Calculated band gap, ionisation energy and electron affinity for films with (110) faces

Below are the band gap, ionisation energy and electron affinity of 14 films with (110) faces. We calculated them with LDA, using VASP. The calculations used structures already relaxed with a different method, r2SCAN.

| crystal | crystal structure | film | band gap (eV) | ionisation energy (eV) | electron affinity (eV) |
|---|---|---|---|---|---|
| CdGeAs2(110) | I-42d | 8.4 Å | 0.595 | 5.209 | 4.6 |
| ScAlN2(110) | P4/mmm | 19.3 Å | 0.895 | 3.915 | 3.0 |
| HfSnS4(110) | Imma | 10.3 Å | 1.065 | 6.417 | 5.4 |
| Si3Sn(110) | C2/m | 11.6 Å, H-capped | 1.075 | 4.915 | 3.8 |
| SiGe(110) | zinc blende | 7.8 Å, H-capped | 1.149 | 4.672 | 3.5 |
| Ba2MgSO6(110) | Fm-3m | 11.0 Å | 1.165 | 5.258 | 4.1 |
| AlGa2As3(110) | Cmc2_1 | 11.8 Å | 1.214 | 5.307 | 4.1 |
| MgZnO2(110) | P4/mmm | 12.7 Å | 1.331 | 4.856 | 3.5 |
| HfSnO4(110) | I4_1md | 7.3 Å | 2.267 | 8.038 | 5.8 |
| NbBiO4(110) | Cmc2_1 | 11.3 Å | 2.541 | 6.755 | 4.2 |
| BeSe(110) | zinc blende | 3.7 Å | 3.365 | 6.543 | 3.2 |
| ThSiO4(110) | I4_1/amd | 5.0 Å | 3.732 | 7.112 | 3.4 |
| KCl(110) | CsCl type | 15.9 Å | 4.168 | 5.788 | 1.6 |
| HfSiO4(110) | I4_1/amd | 9.3 Å | 4.367 | 8.192 | 3.8 |

Here band gap and ionisation energy mostly rise together. A larger band gap usually comes with a higher ionisation energy. MgZnO2(110) and HfSnS4(110) break the pattern. With 1.331 eV against 1.065 eV, MgZnO2(110) has the larger band gap. Its ionisation energy of 4.856 eV is lower than the 6.417 eV of HfSnS4(110). Another counter-example is KCl(110) compared with HfSnO4(110). The larger band gap belongs to KCl(110), with 4.168 eV against 2.267 eV. Even so, KCl(110) has an ionisation energy of 5.788 eV, which is lower than the 8.038 eV of HfSnO4(110). HfSiO4(110) has the highest ionisation energy in the table, at 8.192 eV. ScAlN2(110) has the lowest ionisation energy, at 3.915 eV. For the 3 crystals that contain hafnium, the ionisation energy averages 7.549 eV. For all the others it averages 5.485 eV.